## Calculated formation energy and density of states near the Fermi level of crystals of space group R3m

We calculated the formation energy and density of states near the Fermi level of 13 crystals of space group R3m. The method was PBE. The calculations ran in VASP. The mean atomic mass was not calculated. It is taken from the formula.

| crystal | formation energy (eV/atom) | DOS within 0.2 eV of the Fermi level (states/eV per atom) | mean atomic mass (u) |
|---|---|---|---|
| MgIrAs2 | -0.01 | 0.537 | 91.59 |
| TaZnSb2 | 0.52 | 0.813 | 122.46 |
| Si3Ge3Pb2C2 | 0.50 | 0.210 | 74.06 |
| Ni3IrSn4 | -0.11 | 0.468 | 105.39 |
| SiGe2Pb | 0.24 | 0.160 | 95.14 |
| Pd5SiPb | -0.30 | 0.510 | 109.63 |
| AlIn4As2N3 | 0.03 | 0.175 | 67.81 |
| HfNbW2C3 | -0.37 | 0.247 | 96.44 |
| LiZrS2 | -1.52 | 0.382 | 40.57 |
| GeSn2Pb2 | 0.16 | 0.211 | 144.89 |
| HfCdAu2Sn2 | -0.26 | 0.242 | 153.71 |
| LuYBiAs | -1.14 | 0.181 | 136.94 |
| HfTi3WC5 | -0.73 | 0.237 | 56.60 |

The mean atomic mass does not tell us much about the formation energy here. The mean formation energy is 0.30 eV/atom for the 3 crystals that contain germanium. It is -0.39 eV/atom for the others.